Scope: 8 crystals of three elements. Quantities: elastic constant C12, elastic constant C44 and minimum optical phonon frequency. Method: MACE-MPA-0, run in MACE.

| crystal | structure | C12 (GPa) | C44 (GPa) | min. optical phonon at Γ (cm⁻¹) |
|---|---|---|---|---|
| Ti2CuRu | P4/mmm | 125.13 | 63.9 | 126 |
| HfCo3C2 | P6/mmm | 257.92 | 208.9 | 81 |
| Ti5SiC6 | P31m | 191.48 | 121.7 | 175 |
| FePd2Ir | Heusler | 220.67 | 98.8 | 95 |
| Pb3SO2 | P-3m1 | 94.03 | 9.1 | -136 |
| Co7W3Mo3 | R3m | 167.57 | 84.9 | 60 |
| GePbC | P3m1 | 41.68 | 2.8 | 23 |
| TaCr2W2 | I4/mmm | 202.63 | 69.6 | 90 |

The extremes of elastic constant C12 are 257.92 GPa for HfCo3C2 and 41.68 GPa for GePbC. Most crystals with a higher elastic constant C12 also show a higher elastic constant C44. One exception is FePd2Ir against Ti5SiC6: FePd2Ir has the higher elastic constant C12 (220.67 GPa against 191.48 GPa), yet its elastic constant C44 is lower (98.8 GPa against 121.7 GPa). The table reports imaginary phonon frequencies as negative values. Any negative value therefore marks the structure as unstable in the form considered.